### The c-axis product of resistivity and mean free path, formation energy, lattice parameter c and volume per atom of crystals of space group I4mm

For 10 crystals of space group I4mm I calculated the c-axis product of resistivity and mean free path, formation energy, lattice parameter c and volume per atom with PBEsol, using GPAW, and the following table sets out the results.

| crystal | c-axis product of resistivity and mean free path (×10⁻¹⁶ Ω m²) | formation energy (eV/atom) | c (Å) | volume per atom (Å³) |
|---|---|---|---|---|
| LaIrGe3 | 17.76 | -0.772 | 10.0584 | 19.58 |
| SrPdGe3 | 20.40 | -0.612 | 10.1697 | 20.27 |
| SrIrGe3 | 14.48 | -0.581 | 10.0739 | 19.94 |
| BaAuSi2Ge | 70.53 | -0.453 | 10.1897 | 21.00 |
| AlNiCu | 7.87 | -0.350 | 8.2937 | 11.76 |
| MgRhGe3 | 33.35 | -0.252 | 11.3205 | 18.07 |
| NaRhGe3 | 15.82 | -0.232 | 10.3045 | 19.09 |
| TaWMo | 10.59 | -0.147 | 9.5808 | 16.12 |
| AlCoAg | 12.42 | -0.092 | 9.6703 | 13.45 |
| AlWMo | 6.92 | -0.063 | 8.8177 | 15.31 |

- Where the lattice parameter c is larger, the c-axis product of resistivity and mean free path is mostly larger as well.
- Not every pair fits. For NaRhGe3 and SrPdGe3 the lattice parameter c is 10.3045 Å and 10.1697 Å, the c-axis product of resistivity and mean free path 15.82 ×10⁻¹⁶ Ω m² and 20.40 ×10⁻¹⁶ Ω m², so NaRhGe3 has the smaller c-axis product of resistivity and mean free path in spite of its larger lattice parameter c.
- Of the crystals in the table, BaAuSi2Ge has the largest c-axis product of resistivity and mean free path (70.53 ×10⁻¹⁶ Ω m²) and AlWMo the smallest (6.92 ×10⁻¹⁶ Ω m²).
- If I average the c-axis product of resistivity and mean free path over the 6 crystals that contain germanium, I get 28.72 ×10⁻¹⁶ Ω m². For the rest the mean is 9.45 ×10⁻¹⁶ Ω m².
- A near match in lattice parameter c, 10.1697 Å for SrPdGe3 and 10.1897 Å for BaAuSi2Ge, does not carry over to the c-axis product of resistivity and mean free path, which is 20.40 ×10⁻¹⁶ Ω m² and 70.53 ×10⁻¹⁶ Ω m².